# Maximum atomic spin moment and density of states near the Fermi level for point defects in crystals that contain iron

This table holds maximum atomic spin moment and density of states near the Fermi level of 6 point defects in crystals that contain iron, all worked out by calculation in SIESTA with WC. The structures had been relaxed beforehand with r2SCAN.

| crystal | crystal structure | defect | max. spin moment of an atom (μB) | DOS within 0.4 eV of the Fermi level (states/eV per atom) |
|---|---|---|---|---|
| FeCo4Ni4 | I4/mmm | Pt-doped, cell of 27 atoms | 2.736 | 1.10 |
| FeCo2NiB4 | Amm2 | N interstitial, cell of 25 atoms | 1.009 | 0.50 |
| Ba2NbFeO6 | P4/mmm | Cu interstitial, cell of 31 atoms | 3.590 | 0.23 |
| FeNi3 | Cu3Au type | Ge-doped, cell of 32 atoms | 2.876 | 0.90 |
| BaFe2As2 | I4/mmm | Fe-on-As antisite, cell of 25 atoms | 2.664 | 0.97 |
| Fe3Ge | P6_3/mmc | 16.7% Ni | 2.384 | 0.76 |

Of the crystals listed, Pt-doped FeCo4Ni4 has the highest density of states near the Fermi level (1.10 states/eV per atom). The lowest belongs to the Cu interstitial in Ba2NbFeO6 (0.23 states/eV per atom). There is no clear relation between the maximum atomic spin moment and the density of states near the Fermi level in this table.